# Minimum optical phonon frequency, mean nearest-neighbour distance and maximum zone-centre phonon frequency without LO shift of crystals of space group P2_1/m that contain carbon

We run PBEsol calculations in the unnamed code on 6 crystals of space group P2_1/m that contain carbon and collect their minimum optical phonon frequency, mean nearest-neighbour distance and maximum zone-centre phonon frequency without LO shift in the table below.

```
crystal  min. optical phonon at Γ (cm⁻¹)  mean nearest-neighbour distance (Å)  max. phonon at Γ, no LO shift (cm⁻¹)
Nb4CN                             115.84                                2.159                                 644.3
SiSn2C                             53.88                                2.060                                 706.9
Ti2BC                             212.62                                2.004                                 767.7
Si3C                             -638.85                                2.012                                 813.0
Si2CN4                            -64.06                                1.576                                1196.8
Ag2CO3                             17.29                                1.587                                1496.4
```

The table shows a clear tendency. Crystals whose mean nearest-neighbour distance is larger mostly have a maximum zone-centre phonon frequency without LO shift that is lower. Compare Si3C with Ti2BC. With 2.012 Å against 2.004 Å, Si3C has the larger mean nearest-neighbour distance, yet its maximum zone-centre phonon frequency without LO shift of 813.0 cm⁻¹ comes out higher than the 767.7 cm⁻¹ we find for Ti2BC. Nb4CN has the largest mean nearest-neighbour distance in the table, 2.159 Å, and Si2CN4 has the smallest, 1.576 Å. Check the signs in the phonon table. A negative entry means the frequency is imaginary, and with an imaginary frequency the structure cannot stay stable in this form.